Computed values of density, elastic constant C11 and minimum optical phonon frequency for crystals that contain chromium

The table lists the density, elastic constant C11 and minimum optical phonon frequency of 8 crystals that contain chromium, calculated with SevenNet-l3i5 in SevenNet 0.13.0.

| crystal | structure | density (g/cm³) | C11 (GPa) | min. optical phonon at Γ (cm⁻¹) |
|---|---|---|---|---|
| TiCrC2 | R-3m | 5.6 | 408 | 136 |
| Hf4CrCN4 | R3m | 12.2 | 369 | 54 |
| CrH2 | fluorite | 5.2 | 316 | 690 |
| HfCrN2 | P-3m1 | 10.1 | 267 | 100 |
| ZnCr4SiC2 | P-6m2 | 6.2 | 226 | 58 |
| Cr6As5P | R32 | 6.3 | 142 | 56 |
| CrInFeCu | P4mm | 8.2 | 135 | 135 |
| CsLiCrO4 | F-43m | 3.0 | 32 | -78 |

The highest and lowest values of the density are those of Hf4CrCN4 (12.2 g/cm³) and CsLiCrO4 (3.0 g/cm³). No clear relation between the density and the elastic constant C11 is apparent in the table. Imaginary phonon frequencies are listed in the table as negative numbers. Their presence shows that the structure, as given, is not stable.